Calculations with PBE in the unnamed code gave the formation energy and mean nearest-neighbour distance of 7 crystals that contain ruthenium, which are listed here.

\begin{tabular}{lrr}
\hline
crystal & formation energy (eV/atom) & mean nearest-neighbour distance (Å) \\
\hline
TiRuO3 (R3c) & -1.9735 & 1.979 \\
BaCaRuO4 (I4mm) & -2.0195 & 2.139 \\
CoRuSi4 (Pmmn) & -0.3878 & 2.306 \\
TiPdRu2Si2 (P-6m2) & -0.2558 & 2.518 \\
TiAl3Ru2 (Pmmm) & -0.5174 & 2.585 \\
Ru3Mo (P6\_3/mmc) & -0.0582 & 2.694 \\
Lu3Ru2 (P6\_3/m) & -0.2880 & 2.776 \\
\hline
\end{tabular}

Lu3Ru2 shows the largest mean nearest-neighbour distance, 2.776 Å, while TiRuO3 shows the smallest mean nearest-neighbour distance, 1.979 Å. In most cases, a higher formation energy goes with a larger mean nearest-neighbour distance. TiRuO3 and BaCaRuO4 run against this tendency: TiRuO3 has the higher formation energy (−1.9735 eV/atom against −2.0195 eV/atom), yet its mean nearest-neighbour distance is smaller (1.979 Å against 2.139 Å).